# Point defects in crystals that contain nitrogen: defect formation energy, outward shift of the neighbours and maximum shift of a host atom

The table below lists the defect formation energy, outward shift of the neighbours and maximum shift of a host atom of 15 point defects in crystals that contain nitrogen, which we calculate with SevenNet-0 in SevenNet 0.13.0.

```
crystal,crystal structure,defect,defect formation energy (eV),mean outward shift of neighbours (Å),max. shift of a host atom (Å)
MgSiN2,P3m1,"Si vacancy, cell of 35 atoms",6.93,0.3,0.34
Si2GeN4,Cc,"Ge-on-Si antisite (site 2 of 2), cell of 28 atoms",2.21,0.1,0.10
HfWN2,P-6m2,"N vacancy (next to 2 Hf and 3 W), cell of 31 atoms",0.80,0.1,0.48
TaNbN2,P31m,"N vacancy (next to 3 Nb and 2 Ta), cell of 35 atoms",2.06,0.0,0.17
Ge2SiN4,P2_1/m,"Si-on-Ge antisite (site 1 of 2), cell of 28 atoms",-2.35,-0.1,0.09
Ca6SiBiN2,Fm-3m,"Bi-on-Si antisite, cell of 40 atoms",-1.53,0.1,0.05
SiGeN2O,P2_1,"Si vacancy, cell of 29 atoms",12.25,0.0,0.43
ZrTiN2,P4/mmm,"Zr vacancy, +1.5% biaxial strain in the (001) plane, cell of 31 atoms",3.51,0.0,0.10
Nb2V2CN3,Imm2,"Nb-on-V antisite, cell of 32 atoms",0.51,0.1,0.10
NbMoN2,Pmm2,"Nb-on-Mo antisite, cell of 32 atoms",-1.27,0.0,0.04
Y2ScAlN4,R3m,"Al vacancy, cell of 31 atoms",6.30,0.2,0.16
AlN,–,"N-on-Al antisite, sheet, cell of 32 atoms",9.23,-0.2,0.20
WN,WC type,"N vacancy, cell of 35 atoms",0.62,0.0,0.11
Zr3Ti4N7,C2/m,"Ti vacancy (site 2 of 2), cell of 41 atoms",3.39,0.1,0.15
Si5GeN8,I-4,"Si vacancy (site 1 of 2), cell of 27 atoms",10.29,0.1,0.21
```

- The table shows a general tendency for the defect formation energy to increase along with the maximum shift of a host atom, although not in every case.
- Compared with the Al vacancy in Y2ScAlN4, the N vacancy in HfWN2 has a larger maximum shift of a host atom, 0.48 Å against 0.16 Å, but a defect formation energy that is lower, 0.80 eV against 6.30 eV.
- Likewise, the N vacancy in TaNbN2 has a larger maximum shift of a host atom than the Zr vacancy in ZrTiN2 (0.17 Å versus 0.10 Å) and still has a defect formation energy that is lower, with 2.06 eV against 3.51 eV.
- The defect formation energy ranges from -2.35 eV for the Si-on-Ge antisite in Ge2SiN4 to 12.25 eV for the Si vacancy in SiGeN2O.

All defects here carry no charge. Their energies assume exchange of atoms with the pure elements.